### Calculated ionisation energy and electron affinity, films with (100) faces

We calculate ionisation energy and electron affinity for 6 films with (100) faces with BEEF-vdW, running VASP, and list the results below. Before these calculations, another method, HSE06, relaxes the crystal structures.

```
crystal          crystal structure    film  ionisation energy (eV)  electron affinity (eV)
Zn2GeSnAs4(100)                I-4   5.7 Å                   5.019                     4.9
Zn4CdTe4Se(100)               Imm2   6.4 Å                   5.568                     3.9
Ba2HfSe4(100)               I4/mmm  12.8 Å                   4.659                     3.9
LaBiTeO2(100)                 I4mm   8.1 Å                   4.134                     2.7
LaZnPO(100)                 P4/nmm  12.0 Å                   4.115                     2.9
Sr3SiO(100)                   Pnma  14.1 Å                   2.198                     2.1
```

- The ionisation energy is highest for Zn4CdTe4Se(100) (5.568 eV) and lowest for Sr3SiO(100) (2.198 eV).
- We see a general tendency for a larger electron affinity to go with a higher ionisation energy.
- Zn2GeSnAs4(100) and Zn4CdTe4Se(100) do not fit the tendency. With the larger electron affinity (4.9 eV against 3.9 eV), Zn2GeSnAs4(100) still has the lower ionisation energy (5.019 eV against 5.568 eV).
- We split the table: 3 crystals contain oxygen and average 3.482 eV for the ionisation energy, the remaining ones 5.082 eV.